Calculated mean nearest-neighbour distance, formation energy and maximum atomic spin moment of crystals that contain rhenium

For 11 crystals that contain rhenium, the mean nearest-neighbour distance, formation energy and maximum atomic spin moment were calculated with rVV10, using the unnamed code, and are collected in the table.

| crystal | structure | mean nearest-neighbour distance (Å) | formation energy (eV/atom) | max. spin moment of an atom (μB) |
|---|---|---|---|---|
| Re2TeSe2S | P3m1 | 2.545 | -0.0210 | 0.36 |
| Re2TeSeS2 | P3m1 | 2.528 | -0.0906 | 0.34 |
| TiReMo2Te8 | Pmm2 | 2.759 | -0.1475 | 0.18 |
| Re2SeS3 | P3m1 | 2.445 | -0.2755 | 0.24 |
| ReMoSe4 | P-6m2 | 2.565 | -0.3031 | 0.43 |
| TaReTeSe3 | P3m1 | 2.626 | -0.3197 | 0.24 |
| ReSn2S6 | P-3m1 | 2.552 | -0.3800 | 0.65 |
| VRe3Se2S6 | P3m1 | 2.433 | -0.4392 | 0.60 |
| Au2ReCl6 | R-3 | 2.423 | -0.4923 | 1.68 |
| Nb3ReSe8 | Cm | 2.596 | -0.6984 | 0.30 |
| Cu2ReCl6 | R-3 | 2.272 | -0.7127 | 1.67 |

Where the maximum atomic spin moment is larger, the mean nearest-neighbour distance is usually smaller. An exception is seen for ReMoSe4 and Re2SeS3: ReMoSe4 has the larger maximum atomic spin moment of the two (0.43 μB against 0.24 μB), yet its mean nearest-neighbour distance is larger (2.565 Å against 2.445 Å).